The table lists the volume per atom, formation energy and density of 10 crystals that contain tungsten, calculated with r2SCAN in GPAW. The mean atomic mass follows directly from the formula of each crystal and is not a calculated result.

```
crystal	structure	mean atomic mass (u)	volume per atom (Å³)	formation energy (eV/atom)	density (g/cm³)
PtIrRuW	Pmm2	168.1	14.630	-0.175	19.1
NbW	P4/nmm	138.4	16.874	-0.031	13.6
TaWSi2	Pmc2_1	105.2	14.745	-0.185	11.9
W3Si4Ge2	C2/m	89.9	14.008	-0.146	10.7
W3MoSi7Ge	Amm2	76.4	13.665	-0.284	9.3
W2MoSi5Ge	Cm	75.2	13.727	-0.278	9.1
V2WN3	P-62c	54.6	9.113	-1.028	10.0
Sr2MgWO6	P4/mcc	47.9	12.562	-2.910	6.3
Sr2MgWO6	P4/mbm	47.9	12.671	-2.814	6.3
Mg4WSiO8	P3m1	31.2	11.112	-2.514	4.7
```

Values of the formation energy range from -2.910 eV/atom for Sr2MgWO6 (P4/mcc) to -0.031 eV/atom for NbW. The mean atomic mass and the formation energy tend to rise together, with a higher mean atomic mass usually accompanied by a higher formation energy. One departure from this is found for Sr2MgWO6 (P4/mcc) compared with Mg4WSiO8. The mean atomic mass is higher for Sr2MgWO6 (P4/mcc) (47.9 u against 31.2 u), but the formation energy is lower (-2.910 eV/atom against -2.514 eV/atom).